Table of defect formation energy, maximum shift of a host atom and gap between filled and empty levels for point defects in crystals that contain sulfur

The table below lists the defect formation energy, maximum shift of a host atom and gap between filled and empty levels of 16 point defects in crystals that contain sulfur, calculated with LDA in GPAW 26.7.0.

| crystal | crystal structure | defect | defect formation energy (eV) | max. shift of a host atom (Å) | gap between filled and empty levels (eV) |
|---|---|---|---|---|---|
| WS2 | – | S-on-W antisite, sheet, cell of 36 atoms | 7.48 | 0.09 | 0.46 |
| W2MoS6 | – | W-on-S antisite (next to 3 W), sheet, cell of 27 atoms | 7.16 | 0.13 | 0.05 |
| HfSeS | – | Hf vacancy (next to 1 S and 5 Se), sheet, cell of 26 atoms | 6.00 | 2.10 | 1.02 |
| Li2S | antifluorite | S vacancy, cell of 47 atoms | 4.89 | 0.01 | 1.14 |
| SiGeSe2S2 | C2 | Si vacancy, cell of 29 atoms | 3.42 | 1.97 | 0.90 |
| ZrSiS | P4/nmm | B interstitial, cell of 25 atoms | 3.31 | 0.09 | 0.00 |
| BeGaAgS3 | P-1 | Ga vacancy, cell of 35 atoms | 3.20 | 1.01 | 0.00 |
| MoS2 | – | S-on-Mo antisite, sheet, cell of 36 atoms | 2.63 | 0.11 | 0.56 |
| Ge4SN4O | Cm | Ge interstitial, cell of 31 atoms | 2.61 | 0.64 | 0.97 |
| Ge2TeS | Cm | S vacancy, cell of 35 atoms | 2.43 | 0.33 | 0.00 |
| ZnS | P6_3mc | Zn vacancy (site 2 of 3), cell of 35 atoms | 2.29 | 0.13 | 0.00 |
| SiGe3Se4S4 | P1 | S vacancy (site 4 of 4), cell of 35 atoms | 1.40 | 0.57 | 1.06 |
| Cd2Sn2Se3S | R3m | Cd vacancy (next to 3 S and 3 Se), cell of 31 atoms | 0.60 | 0.20 | 0.00 |
| ZrS2 | – | S vacancy, sheet, cell of 35 atoms | 0.50 | 0.39 | 0.00 |
| Cd6Te2SeS3 | P3m1 | Se-on-Te antisite (site 1 of 2), cell of 36 atoms | -0.54 | 0.14 | 0.00 |
| AlGa2InS6 | R3 | Li interstitial, cell of 31 atoms | -1.14 | 0.26 | 0.00 |

Within this set, knowing the defect formation energy of a crystal says little about its maximum shift of a host atom. The mean maximum shift of a host atom is 1.00 Å among the 5 crystals that contain selenium and 0.29 Å among the rest. All defects are treated as neutral. Their energies refer to atoms exchanged with the pure elements.